Here we report calculated formation energy, shear modulus and bulk modulus for 10 crystals that contain phosphorus. All values come from PET-MAD-S 1.6 calculations run in UPET 0.3.1.

<table>
<tr><th>crystal</th><th>structure</th><th>formation energy (eV/atom)</th><th>shear modulus (GPa)</th><th>bulk modulus (GPa)</th></tr>
<tr><td>TaNbP2</td><td>P-6m2</td><td>-1.0683</td><td>114</td><td>170</td></tr>
<tr><td>Al2Ga4AsP5</td><td>Pmm2</td><td>-0.5716</td><td>47</td><td>76</td></tr>
<tr><td>Al5Sb2P3</td><td>R3m</td><td>-0.4575</td><td>36</td><td>65</td></tr>
<tr><td>Ga6In2BiAs6P</td><td>Imm2</td><td>-0.3409</td><td>34</td><td>59</td></tr>
<tr><td>GaIn3SbP3</td><td>Pmm2</td><td>-0.3065</td><td>31</td><td>60</td></tr>
<tr><td>Ga2In3SbAsP3</td><td>Pm</td><td>-0.3257</td><td>31</td><td>60</td></tr>
<tr><td>Li4CuAgP2</td><td>R3m</td><td>-0.5194</td><td>31</td><td>64</td></tr>
<tr><td>Al4In4Sb3AsP4</td><td>R3m</td><td>-0.3738</td><td>29</td><td>59</td></tr>
<tr><td>AlIn4Sb2P3</td><td>R3m</td><td>-0.2715</td><td>26</td><td>56</td></tr>
<tr><td>Th4As3P</td><td>Im-3m</td><td>-1.2018</td><td>13</td><td>85</td></tr>
</table>

As a rule, though not a strict one, the formation energy decreases as the bulk modulus increases. GaIn3SbP3 and Ga6In2BiAs6P run against this pattern. GaIn3SbP3 has the higher bulk modulus (60 GPa vs. 59 GPa), and still its formation energy, -0.3065 eV/atom, is higher than the -0.3409 eV/atom found for Ga6In2BiAs6P.